### Crystals that contain tantalum: calculated density, formation energy and mean nearest-neighbour distance

Calculations with SevenNet-l3i5, carried out in SevenNet, provide the density, formation energy and mean nearest-neighbour distance of the 10 crystals that contain tantalum listed below. The mean atomic mass is included for reference. It is determined by the formula, not by the calculations.

```
crystal              density (g/cm³)  mean atomic mass (u)  formation energy (eV/atom)  mean nearest-neighbour distance (Å)
Na2TaNbO6 (Pmm2)               5.369                  41.6                      -2.518                                 2.07
K2TaNbO6 (Pmm2)                5.559                  44.8                      -2.555                                 2.12
Na3TaS4 (P-43m)                1.904                  47.3                      -1.109                                 2.50
Ta3Al3C5 (P6_3/mmc)            9.141                  62.2                      -0.360                                 2.09
ZrHf2TaSi8 (C222)              7.484                  71.2                      -0.537                                 2.63
Ta3Mo3Si2C4 (P-3m1)           10.219                  77.9                      -0.317                                 2.25
YTaCu8Ag2 (R3m)                9.595                  82.8                      -0.078                                 2.57
TaNi3 (I4/mmm)                12.000                  89.3                      -0.376                                 2.57
Ti2TaW (F-43m)                11.239                 115.1                      -0.112                                 2.81
TaReAs3 (Cm)                  10.922                 118.4                      -0.277                                 2.54
```

As a rule, though not without exceptions, the crystals with the higher mean atomic mass are also those with the larger mean nearest-neighbour distance. One exception is TaReAs3, compared with ZrHf2TaSi8. Although the mean atomic mass of TaReAs3 is higher (118.4 u against 71.2 u), its mean nearest-neighbour distance (2.54 Å) is smaller than that of ZrHf2TaSi8 (2.63 Å).